**Computed values for crystals that contain selenium: formation energy and band gap**

The table below gives the formation energy and band gap of 8 crystals that contain selenium, calculated with r2SCAN in GPAW. The mean atomic mass requires no calculation, being determined by the formula.

| crystal | structure | formation energy (eV/atom) | mean atomic mass (u) | band gap (eV) |
|---|---|---|---|---|
| Mg6TeSeO12 | R-3 | −2.23 | 27.22 | 3.461 |
| Mg3HgSe2S2 | Pmm2 | −1.23 | 61.95 | 1.901 |
| Zn5SeS4 | Cm | −0.97 | 53.41 | 2.470 |
| Cd6SeS5 | Cm | −0.81 | 76.14 | 1.427 |
| Cd4SeS3 | Amm2 | −0.80 | 78.10 | 1.268 |
| AlAgSe2 | I-42d | −0.74 | 73.20 | 1.758 |
| AlInAg2Se4 | Pm | −0.54 | 84.18 | 0.000 |
| Ag3Bi2AsSe6 | P-3m1 | −0.22 | 107.53 | 0.000 |

The formation energy ranges from −2.23 eV/atom for Mg6TeSeO12 to −0.22 eV/atom for Ag3Bi2AsSe6. Where the formation energy is higher, the mean atomic mass is generally higher too.

Compare Zn5SeS4 with Mg3HgSe2S2: the formation energy is −0.97 eV/atom for Zn5SeS4 and −1.23 eV/atom for Mg3HgSe2S2, so higher for Zn5SeS4, whereas the mean atomic mass of Zn5SeS4, 53.41 u, is lower than that of Mg3HgSe2S2, 61.95 u. Of the crystals listed, 3 contain silver. Their mean formation energy is −0.50 eV/atom, compared with −1.21 eV/atom for the others.